## Comparing maximum atomic spin moments among crystals with the spinel structure

For 16 crystals with the spinel structure, the maximum atomic spin moments were computed with r2SCAN. The program used was VASP. The table summarises the results. The crystal structures used here had previously been relaxed with PBE+U. The column of mean atomic masses requires no calculation of this kind, since it is determined by the formula alone.

| crystal | max. spin moment of an atom (μB) | mean atomic mass (u) |
|---|---|---|
| GeNi2O4 | 1.7 | 36 |
| MnRh2O4 | 4.4 | 46 |
| Fe2CoO4 | 4.1 | 34 |
| MnAl2O4 | 4.5 | 25 |
| Ti2CoO4 | 2.5 | 31 |
| Cr2CdO4 | 2.9 | 40 |
| Ni2HgO4 | 1.1 | 55 |
| Cr2CuO4 | 2.8 | 33 |
| Mn2AgO4 | 3.6 | 40 |
| MnPt2O4 | 4.4 | 73 |
| MnGa2O4 | 4.5 | 37 |
| MnTl2O4 | 4.5 | 75 |
| MgCo2O4 | 0.0 | 29 |
| MnNi2O4 | 3.7 | 34 |
| MnIn2O4 | 4.5 | 50 |
| CdCo2O4 | 0.0 | 42 |

It is useful to divide the table into two groups. For the 8 crystals that contain manganese, the mean maximum atomic spin moment is 4.3 μB. For the other crystals it is 1.9 μB. In this table, mean atomic mass and maximum atomic spin moment show no clear relation to each other.